# Computed volume per atom and refractive index of crystals that contain hydrogen

This record gives calculated volume per atom and refractive index for 11 crystals that contain hydrogen. The calculations were run in VASP 6.6.1 with PBEsol.

| crystal | volume per atom (Å³) | long-wavelength refractive index |
|---|---|---|
| CsH (rock salt) | 30.68 | 1.816 |
| Cs3RbH4 (Pm-3m) | 29.74 | 1.792 |
| Li4HI3 (Pm-3m) | 23.18 | 2.076 |
| YHF2 (P4/mmm) | 19.77 | 1.543 |
| Sr2HN (P-3m1) | 19.06 | 2.491 |
| Na4H3Cl (Pm-3m) | 17.19 | 1.738 |
| K2MgH2F2 (I4/mmm) | 15.39 | 1.588 |
| CdHF (half-Heusler) | 12.40 | 2.283 |
| Na2BH4ClO4 (P4/nmm) | 10.38 | 1.566 |
| LuYH6O6 (P-6) | 8.21 | 1.866 |
| Li2HF (C2/m) | 8.02 | 1.670 |

The volume per atom did not follow the refractive index in any evident way. YHF2 (1.543) and Na2BH4ClO4 (1.566) were nearly equal in refractive index. The volume per atom, however, was 19.77 Å³ for YHF2 and 10.38 Å³ for Na2BH4ClO4.